The table lists the mean nearest-neighbour distance, density of states near the Fermi level, band gap and formation energy of 12 crystals that contain sulfur, calculated with PBEsol in VASP.

<table>
<tr><th>crystal</th><th>structure</th><th>mean nearest-neighbour distance (Å)</th><th>DOS within 0.2 eV of the Fermi level (states/eV per atom)</th><th>band gap (eV)</th><th>formation energy (eV/atom)</th></tr>
<tr><td>Ba2ZnWS6</td><td>Fm-3m</td><td>2.57</td><td>0.2</td><td>0.000</td><td>-1.0989</td></tr>
<tr><td>KLiTa2S6</td><td>Cmmm</td><td>2.51</td><td>0.2</td><td>0.000</td><td>-0.9482</td></tr>
<tr><td>CaCd2S3</td><td>Cmmm</td><td>2.59</td><td>0.2</td><td>0.000</td><td>-0.7709</td></tr>
<tr><td>TaNbS5</td><td>I4mm</td><td>2.31</td><td>0.4</td><td>0.000</td><td>-0.4917</td></tr>
<tr><td>Ni2SO</td><td>P3m1</td><td>1.96</td><td>1.0</td><td>0.000</td><td>-0.4628</td></tr>
<tr><td>Rh3Pb2S2</td><td>R-3m</td><td>2.46</td><td>0.5</td><td>0.000</td><td>-0.4118</td></tr>
<tr><td>HgSnPbS3</td><td>I4mm</td><td>2.67</td><td>0.1</td><td>0.000</td><td>-0.3403</td></tr>
<tr><td>MoSnS4</td><td>Cmmm</td><td>2.40</td><td>0.5</td><td>0.000</td><td>-0.3184</td></tr>
<tr><td>SrBi2S6</td><td>P-31m</td><td>2.66</td><td>0.5</td><td>0.000</td><td>-0.2900</td></tr>
<tr><td>CuBiS2</td><td>R3m</td><td>2.38</td><td>0.5</td><td>0.000</td><td>-0.1249</td></tr>
<tr><td>Ti2P4S</td><td>P-6m2</td><td>2.33</td><td>0.7</td><td>0.000</td><td>-0.1043</td></tr>
<tr><td>BeCu2S2</td><td>I4/mmm</td><td>2.46</td><td>0.3</td><td>0.000</td><td>0.2081</td></tr>
</table>

Among the crystals listed, HgSnPbS3 has the largest mean nearest-neighbour distance, at 2.67 Å, and Ni2SO the smallest mean nearest-neighbour distance, at 1.96 Å. Where the mean nearest-neighbour distance is larger, the density of states near the Fermi level is usually lower.

Take SrBi2S6 and BeCu2S2. The mean nearest-neighbour distance of SrBi2S6 is larger, 2.66 Å against 2.46 Å, but its density of states near the Fermi level, 0.5 states/eV per atom, is higher than that of BeCu2S2, 0.3 states/eV per atom. Another counterexample is Rh3Pb2S2, whose mean nearest-neighbour distance is larger than that of TaNbS5 (2.46 Å against 2.31 Å), while its density of states near the Fermi level, at 0.5 states/eV per atom, is higher than the 0.4 states/eV per atom of TaNbS5. HgSnPbS3 and SrBi2S6 have nearly the same mean nearest-neighbour distance (2.67 Å and 2.66 Å) but clearly different values of the density of states near the Fermi level, at 0.1 states/eV per atom and 0.5 states/eV per atom.